Results for crystals of space group P2/c that contain silicon: formation energy, lattice parameter b and lattice parameter a

Calculations with PBE in CP2K were carried out for 6 crystals of space group P2/c that contain silicon, and the resulting formation energy, lattice parameter b and lattice parameter a are collected below.

```
crystal  formation energy (eV/atom)   b (Å)   a (Å)
LaSiGe                      −0.6278  6.1729  6.1659
ZrHfSi4                     −0.5508  8.9528  5.0172
HfTaSi4                     −0.4926  8.7590  4.9236
HfTiSi4                     −0.5238  8.7432  4.9001
TiTaSi4                     −0.4946  8.6167  4.8151
HfWSi4                      −0.3452  8.7155  4.8140
```

- At the ends of the range of the lattice parameter a stand LaSiGe (6.1659 Å) and HfWSi4 (4.8140 Å).
- The formation energy and the lattice parameter a tend to move in opposite directions, a higher formation energy usually being accompanied by a smaller lattice parameter a.
- The tendency does not hold for HfTaSi4 compared with HfTiSi4. With formation energy values of −0.4926 eV/atom and −0.5238 eV/atom, their lattice parameters a are 4.9236 Å and 4.9001 Å, so the lattice parameter a of HfTaSi4 is larger.